### Calculated band gap and effective hole mass of crystals that contain bromine

Using GPAW 26.7.0 with LDA, we computed band gap and effective hole mass for 9 crystals that contain bromine. The values follow. The geometries come from an earlier r2SCAN+D3(BJ) relaxation. Only the mean atomic mass is not a calculated quantity, as it is set by the formula. As is usual for LDA, the band gaps here are likely smaller than measured values.

| crystal | structure | mean atomic mass (u) | band gap (eV) | hole mass (mₑ) |
|---|---|---|---|---|
| SrCaBr4 | P4/nmm | 74.6 | 2.81 | 1.33 |
| Be2Br3Cl | Cm | 48.9 | 5.12 | 3.29 |
| Be4I5Br3 | P1 | 75.9 | 4.50 | 3.24 |
| SbSBr | Pnma | 77.9 | 1.56 | 0.77 |
| CuH12C4Br2N20 | P4nc | 14.5 | 0.37 | 1.13 |
| SrSnBr4 | P4/nmm | 87.7 | 2.33 | 0.96 |
| Be2BrCl3 | Cm | 34.0 | 5.73 | 3.43 |
| BrF3 | Cmc2_1 | 34.2 | 2.04 | 1.87 |
| BeBr2 | Ibam | 56.3 | 4.94 | 2.59 |

Be2BrCl3 shows the largest effective hole mass here (3.43 mₑ), while SbSBr shows the smallest (0.77 mₑ). A larger band gap mostly goes with a larger effective hole mass. One case against the tendency is SrCaBr4 versus BrF3: band gap 2.81 eV against 2.04 eV, but effective hole mass 1.33 mₑ against 1.87 mₑ, so the effective hole mass of SrCaBr4 is smaller. Averaged over the 4 crystals that contain beryllium, the effective hole mass is 3.14 mₑ. For the rest it is 1.21 mₑ.